The following table gives the band gap and minimum optical phonon frequency for 10 crystals of space group R3m that contain phosphorus. Every entry is the result of a PBE calculation performed with SIESTA 5.4.2.

| crystal | band gap (eV) | min. optical phonon at Γ (cm⁻¹) |
|---|---|---|
| YAlAsP | 1.2 | 40.53 |
| Al2AsP | 1.4 | 90.22 |
| AlSbP2 | 0.0 | 53.77 |
| AlInP2 | 1.4 | 78.12 |
| In2SbP | 0.0 | 41.35 |
| BaSrPI | 1.8 | 53.35 |
| Al2SbP | 0.4 | 74.96 |
| Ga2SbP | 0.0 | 59.03 |
| Al2PN | 0.0 | 150.14 |
| GaInP2 | 0.5 | 64.09 |

The mean band gap is 0.1 eV for the 4 crystals that contain antimony and 1.1 eV for all the others. Between band gap and minimum optical phonon frequency the table shows no evident connection.